### Results for films with (11-20) faces: density of states near the Fermi level and work function

We calculated density of states near the Fermi level and work function for 6 films with (11-20) faces. All values come from PBEsol calculations carried out in GPAW 26.7.0. All crystals were first relaxed with r2SCAN, and the calculations were then performed on the relaxed structures.

| crystal | crystal structure | film | DOS within 0.2 eV of the Fermi level (states/eV per atom) | work function (eV) |
|---|---|---|---|---|
| Zr2S(11-20) | CdI2 type | 3.5 Å | 1.6 | 3.755 |
| MoB2(11-20) | P6/mmm | 9.1 Å | 0.5 | 5.436 |
| Ti6NO2(11-20) | P-31m | 5.1 Å | 1.4 | 3.401 |
| Ag2O(11-20) | CdI2 type | 7.7 Å | 0.8 | 5.191 |
| ZrTi2(11-20) | P-6m2 | 4.7 Å | 1.5 | 3.576 |
| HfSe(11-20) | WC type | 3.5 Å | 1.3 | 4.235 |

On the whole, work function and density of states near the Fermi level move in opposite directions here: where the work function is larger, the density of states near the Fermi level is mostly lower. A departure from this pattern is seen for Zr2S(11-20) and Ti6NO2(11-20). Their work functions are 3.755 eV and 3.401 eV, so Zr2S(11-20) has the larger work function, but the densities of states near the Fermi level are 1.6 states/eV per atom and 1.4 states/eV per atom, so the density of states near the Fermi level of Zr2S(11-20) is higher. In work function, the table spans from Ti6NO2(11-20), at 3.401 eV, up to MoB2(11-20), at 5.436 eV.